A table of maximum shift of a host atom, outward shift of the neighbours and gap between filled and empty levels for point defects in crystals that contain oxygen

We worked through 10 point defects in crystals that contain oxygen in the unnamed plane-wave code, computing the maximum shift of a host atom, outward shift of the neighbours and gap between filled and empty levels of each with r2SCAN+D3(BJ), and the results went into the table below.

| crystal | crystal structure | defect | max. shift of a host atom (Å) | mean outward shift of neighbours (Å) | gap between filled and empty levels (eV) |
|---|---|---|---|---|---|
| Al4SnO8 | C2/m | O vacancy (next to 4 Al), cell of 38 atoms | 0.2 | -0.035 | 2.7 |
| MgZnO2 | P3m1 | O vacancy (next to 1 Mg and 3 Zn), cell of 35 atoms | 0.2 | -0.138 | 2.6 |
| Bi2SeO5 | Aem2 | O vacancy (site 1 of 6), cell of 31 atoms | 0.8 | -0.338 | 1.8 |
| LaYO3 | R32 | O vacancy (site 1 of 2), cell of 39 atoms | 0.1 | 0.039 | 1.0 |
| Cu3AgO2 | R-3m | Ag-on-Cu antisite, cell of 24 atoms | 0.2 | 0.241 | 0.9 |
| LiTaO3 | R3c | O vacancy, cell of 39 atoms | 0.1 | 0.018 | 0.9 |
| Th2SiGeO8 | I-4m2 | Si vacancy, cell of 47 atoms | 0.1 | 0.059 | 0.1 |
| YInCdO4 | R3m | In vacancy, cell of 27 atoms | 0.5 | 0.374 | 0.1 |
| Ga4InCu3O8 | Pmm2 | In-on-Ga antisite (site 1 of 2), cell of 32 atoms | 0.1 | 0.114 | 0.0 |
| SrSc2O4 | Cmcm | Sc vacancy, cell of 41 atoms | 0.3 | 0.148 | 0.0 |

On the whole, gap between filled and empty levels and outward shift of the neighbours pulled in opposite directions here. Where the gap between filled and empty levels was larger, the outward shift of the neighbours was mostly smaller. An exception we marked was the O vacancy in Al4SnO8. Its gap between filled and empty levels of 2.7 eV was larger than the 1.8 eV of the O vacancy in Bi2SeO5, but its outward shift of the neighbours of -0.035 Å came out larger than the -0.338 Å of the O vacancy in Bi2SeO5. Looking down the outward shift of the neighbours column, the In vacancy in YInCdO4 came out on top with 0.374 Å, while the O vacancy in Bi2SeO5 was at the other end with -0.338 Å.